Table below has 12 films with (100) faces. Columns: minimum direct gap, electron affinity and ionisation energy. All values calculated with r2SCAN in GPAW. Crystal structures: relaxed with PBEsol first. The values here were calculated on those.

| crystal | crystal structure | film | minimum direct gap (eV) | electron affinity (eV) | ionisation energy (eV) |
|---|---|---|---|---|---|
| KCu3S2(100) | C2/m | 13.2 Å | 0.6 | 2.962 | 3.389 |
| Si5Ge(100) | I-4m2 | 5.8 Å, H-capped | 1.7 | 3.248 | 4.951 |
| AlGa2AsP2(100) | I-4m2 | 3.9 Å | 2.2 | 3.611 | 5.712 |
| Al2In3As5(100) | Imm2 | 4.2 Å | 1.9 | 3.638 | 5.563 |
| HfTiO4(100) | I-4m2 | 7.8 Å | 3.8 | 3.653 | 7.152 |
| Al2GaP3(100) | Imm2 | 3.9 Å | 2.6 | 3.673 | 6.154 |
| SiGe3Sn2(100) | Imm2 | 6.3 Å, H-capped | 1.0 | 3.690 | 4.665 |
| Ga2AsCl(100) | Pmn2_1 | 4.0 Å | 1.7 | 3.971 | 5.458 |
| GaIn2P3(100) | I-4m2 | 8.1 Å | 1.7 | 3.992 | 5.425 |
| Ga3As2P(100) | Imm2 | 7.9 Å | 1.5 | 4.022 | 5.363 |
| Si2GeC(100) | Pmn2_1 | 6.7 Å | 0.9 | 4.560 | 5.042 |
| AlGa2P3(100) | I-4m2 | 5.8 Å | 0.9 | 5.081 | 5.757 |

Largest value of minimum direct gap is for HfTiO4(100) (3.8 eV). Smallest is for KCu3S2(100) (0.6 eV). Sorting by minimum direct gap roughly sorts by ionisation energy too. A larger minimum direct gap mostly goes with a higher ionisation energy. Compare Si5Ge(100) and AlGa2P3(100). Si5Ge(100) has the larger minimum direct gap, 1.7 eV against 0.9 eV. But its ionisation energy is lower, 4.951 eV against 5.757 eV.